# Films with (100) faces: calculated surface energy and net spin moment per atom

For 8 films with (100) faces I computed surface energy and net spin moment per atom at the PBEsol level in GPAW. The table gives the values.

```
crystal          crystal structure    film  surface energy (J/m²)  net moment per atom (μB)
RbMnSb(100)                 P4/nmm   6.9 Å                  0.303                       1.0
Tl2FeGeTe4(100)              I-42m   8.2 Å                  0.196                       0.5
Ta2FeO6(100)              P4_2/mnm   4.8 Å                  1.125                       0.4
VO2(100)                    rutile  11.4 Å                  0.702                       0.3
TiAu2(100)                  I4/mmm   8.5 Å                  2.033                       0.2
NiCu(100)                     C2/m   8.1 Å                  1.948                       0.2
HfVO4(100)                 P-42_1m   4.7 Å                  1.091                       0.2
CoRuSiGe(100)                 P2_1   9.2 Å                  2.197                       0.0
```

Of all the crystals, CoRuSiGe(100) has the highest surface energy, at 2.197 J/m², and Tl2FeGeTe4(100) has the lowest, at 0.196 J/m². Crystals with a larger net spin moment per atom mostly have a lower surface energy. This does not hold for RbMnSb(100) and Tl2FeGeTe4(100). Although RbMnSb(100) has the larger net spin moment per atom (1.0 μB against 0.5 μB), its surface energy of 0.303 J/m² is higher than that of Tl2FeGeTe4(100), 0.196 J/m².